## Computed density of states near the Fermi level and minimum optical phonon frequency of crystals of space group P6_3/mmc

Listed below are the density of states near the Fermi level and minimum optical phonon frequency of 11 crystals of space group P6_3/mmc. The values were calculated with CP2K 2026.2 at the rev-vdW-DF2 level.

| crystal | DOS within 0.2 eV of the Fermi level (states/eV per atom) | min. optical phonon at Γ (cm⁻¹) |
|---|---|---|
| GaC | 0.4 | -145 |
| TaSn | 1.2 | -43 |
| TaSe2 | 0.8 | 17 |
| NbS2 | 0.9 | 18 |
| Au | 0.3 | 33 |
| TiSn | 0.5 | 47 |
| Ag | 0.3 | 51 |
| AlC | 0.5 | 140 |
| TaC | 0.4 | 172 |
| NbC | 0.5 | 233 |
| VC | 0.7 | 326 |

- Within this table, the density of states near the Fermi level shows no systematic dependence on the minimum optical phonon frequency.
- The mean minimum optical phonon frequency is 145 cm⁻¹ for the 5 members that contain carbon and 20 cm⁻¹ for the remainder of the set.
- A steady decline in minimum optical phonon frequency is observed along the series VC 326 cm⁻¹, NbC 233 cm⁻¹, TaC 172 cm⁻¹, in which one element is exchanged for successively heavier members of the same group.

In the table, imaginary phonon frequencies are reported as negative values. Their presence shows that the structure is not stable in the given form.